**Calculated volume per atom, formation energy and density of crystals that contain zirconium**

Calculated values of the volume per atom, formation energy and density are presented for 9 crystals that contain zirconium. The calculations were carried out with SIESTA at the LDA level. The column for mean atomic mass is taken from the formula and is not a result of the calculations.

```
crystal,structure,volume per atom (Å³),formation energy (eV/atom),mean atomic mass (u),density (g/cm³)
ZrTiS4,P-4m2,18.5,-1.43,44.56,3.99
SrZrO3,P4mm,13.8,-3.76,45.37,5.45
ZrHf3S8,P2/m,20.6,-1.82,73.60,5.92
Ba3Zr2O7,I4/mmm,15.5,-3.69,58.87,6.32
ZrHfTe2S2,Pm,24.2,-1.38,98.17,6.75
ZrHf2NbO8,C222,13.4,-3.62,55.76,6.90
ZrTe3,P2_1/m,27.8,-0.73,118.51,7.07
LiZr4CuSb6,I-42m,21.5,-0.54,97.16,7.50
ZrHfO4,R-3m,10.5,-4.04,55.62,8.83
```

The largest volume per atom in the table belongs to ZrTe3 (27.8 Å³), and the smallest to ZrHfO4 (10.5 Å³). On the whole, the data show a positive tendency, with a higher formation energy mostly found alongside a larger volume per atom. SrZrO3 and ZrHf2NbO8 run counter to this tendency. The volume per atom of SrZrO3 (13.8 Å³) exceeds that of ZrHf2NbO8 (13.4 Å³), whereas the formation energy of SrZrO3 (-3.76 eV/atom) is lower than that of ZrHf2NbO8 (-3.62 eV/atom). The 4 crystals that contain oxygen have a mean volume per atom of 13.3 Å³, compared with 22.5 Å³ for the remainder.